# Volume per atom, formation energy and lattice thermal conductivity at 300 K in crystals of four elements

The following table contains the volume per atom, formation energy and lattice thermal conductivity at 300 K of 6 crystals of four elements. None of the values are measured. They were obtained from calculations with PET-OMAD-S+D3(BJ) in UPET. Unlike the other columns, the mean atomic mass is not calculated but is fixed by the chemical formula.

| crystal | structure | volume per atom (Å³) | formation energy (eV/atom) | lattice thermal conductivity at 300 K (W/(m K)) | mean atomic mass (u) |
|---|---|---|---|---|---|
| Sc2Al3InN6 | P-3m1 | 9.7 | −1.40 | 15.01 | 30.81 |
| AlGaIn2N4 | R3m | 12.9 | −0.50 | 62.32 | 47.80 |
| Cu2ZnSnSe4 | I-42m | 21.9 | −0.30 | 6.86 | 78.38 |
| AlGaIn2P4 | R3m | 22.2 | −0.27 | 28.37 | 56.28 |
| AlGaIn2As4 | R3m | 24.7 | −0.19 | 12.64 | 78.25 |
| AlGaIn2Sb4 | R3m | 30.5 | 0.00 | 8.58 | 101.67 |

As a rule, though not without exceptions, the crystals whose lattice thermal conductivity at 300 K is higher are those whose mean atomic mass is lower. A case that does not fit is that of AlGaIn2N4 and Sc2Al3InN6. The lattice thermal conductivity at 300 K is 62.32 W/(m K) for AlGaIn2N4 and 15.01 W/(m K) for Sc2Al3InN6, and the mean atomic mass is 47.80 u and 30.81 u, so the crystal with the higher lattice thermal conductivity at 300 K here has the higher mean atomic mass.